Calculated minimum direct gaps for crystals with the cubic perovskite structure that contain fluorine

For 12 crystals with the cubic perovskite structure that contain fluorine, we calculated the minimum direct gaps with WC in Elk 10.4.9, and the results are collected below. The geometries used here come from an earlier relaxation with PBEsol. Unlike the other columns, the mean atomic mass comes straight from the formula rather than from the calculations.

<table>
<tr><th>crystal</th><th>mean atomic mass (u)</th><th>minimum direct gap (eV)</th></tr>
<tr><td>CsSnF3</td><td>61.7</td><td>1.408</td></tr>
<tr><td>CsHgF3</td><td>78.1</td><td>2.629</td></tr>
<tr><td>CsPbF3</td><td>79.4</td><td>2.666</td></tr>
<tr><td>CsCdF3</td><td>60.5</td><td>4.386</td></tr>
<tr><td>KBaF3</td><td>46.7</td><td>4.496</td></tr>
<tr><td>KCdF3</td><td>41.7</td><td>4.743</td></tr>
<tr><td>KZnF3</td><td>32.3</td><td>5.478</td></tr>
<tr><td>BaNaF3</td><td>43.5</td><td>6.125</td></tr>
<tr><td>CsSrF3</td><td>55.5</td><td>6.387</td></tr>
<tr><td>KCaF3</td><td>27.2</td><td>6.522</td></tr>
<tr><td>BaLiF3</td><td>40.3</td><td>6.636</td></tr>
<tr><td>KMgF3</td><td>24.1</td><td>7.522</td></tr>
</table>

Broadly speaking, crystals whose mean atomic mass is higher mostly have a smaller minimum direct gap. Comparing CsSrF3 and KCdF3 shows an exception. The mean atomic mass is higher for CsSrF3 (55.5 u) than for KCdF3 (41.7 u). The minimum direct gap, however, is larger for CsSrF3 (6.387 eV) than for KCdF3 (4.743 eV). The mean atomic mass of CsSnF3 and of CsCdF3 is nearly identical, at 61.7 u and 60.5 u, yet the minimum direct gap is 1.408 eV for CsSnF3 and 4.386 eV for CsCdF3. Taking only the 5 crystals that contain caesium, the mean minimum direct gap is 3.495 eV. For the others it is 5.932 eV.